# Bulk modulus, shear modulus, mean nearest-neighbour distance and longitudinal speed of sound across crystals that contain tin

Here are 10 crystals that contain tin, each with its bulk modulus, shear modulus, mean nearest-neighbour distance and longitudinal speed of sound as calculated with PBEsol in SIESTA.

| crystal | structure | bulk modulus (GPa) | shear modulus (GPa) | mean nearest-neighbour distance (Å) | longitudinal speed of sound (km/s) |
|---|---|---|---|---|---|
| SnSiO4 | Cmmm | 231.80 | 121 | 1.8474 | 8.27 |
| SnO2 | I4_1/amd | 140.29 | 45 | 2.0937 | 5.86 |
| SnSO | P2_13 | 103.10 | 18 | 2.3184 | 4.71 |
| MgSnPbS3 | P3m1 | 64.95 | 34 | 2.7870 | 4.52 |
| SnP | I4mm | 63.87 | 38 | 2.6317 | 4.49 |
| SiSn | zinc blende | 59.60 | 38 | 2.6076 | 4.96 |
| MgSnSe2 | P4/mmm | 58.80 | 33 | 2.8891 | 4.46 |
| Sn2TeS | P4/mmm | 53.39 | 30 | 3.0448 | 4.00 |
| SnSiO4 | Pc | 34.60 | 23 | 1.7541 | 4.11 |
| KSnP | P6_3mc | 32.68 | 21 | 2.8271 | 4.10 |

Crystals with a higher bulk modulus tend to have a higher longitudinal speed of sound as well. The tendency does not hold for MgSnPbS3 and SiSn. With 64.95 GPa, MgSnPbS3 has a higher bulk modulus than SiSn (59.60 GPa), while its longitudinal speed of sound, 4.52 km/s, is lower than that of SiSn (4.96 km/s).